## Calculated transverse speed of sound, bulk modulus and shear modulus of crystals that contain cadmium

For 10 crystals that contain cadmium, the transverse speed of sound, bulk modulus and shear modulus were calculated with SevenNet-l3i5+D3(BJ), using SevenNet, and are collected in the following table.

| crystal | structure | transverse speed of sound (km/s) | bulk modulus (GPa) | shear modulus (GPa) |
|---|---|---|---|---|
| CdS | P6_3mc | 1.6 | 58 | 13 |
| ZnCdGe2O6 | R3 | 3.6 | 184 | 87 |
| CdSe | wurtzite | 1.5 | 49 | 12 |
| Cs2CdSeSO6 | R3m | 1.8 | 36 | 16 |
| Cd3HgTe2Se2 | P3m1 | 1.3 | 42 | 10 |
| CdPdO3 | Cc | 1.6 | 92 | 17 |
| Zn3CdHg2Se6 | Cm | 1.5 | 54 | 14 |
| LiCdN | P2_1/c | 2.0 | 59 | 21 |
| ZnCdSe2 | P3m1 | 1.6 | 54 | 14 |
| InCdAgSe3 | Cc | 1.4 | 49 | 11 |

The transverse speed of sound is highest for ZnCdGe2O6 (3.6 km/s) and lowest for Cd3HgTe2Se2 (1.3 km/s). Where the shear modulus is higher, the transverse speed of sound is mostly higher too. An exception is seen with Zn3CdHg2Se6 and CdS: Zn3CdHg2Se6 has the higher shear modulus (14 GPa against 13 GPa), yet its transverse speed of sound (1.5 km/s) is lower than that of CdS (1.6 km/s). The mean transverse speed of sound is 2.3 km/s among the 3 crystals that contain oxygen and 1.6 km/s among the others. These results say nothing about whether each crystal can be made, and some of the crystals exist only on paper.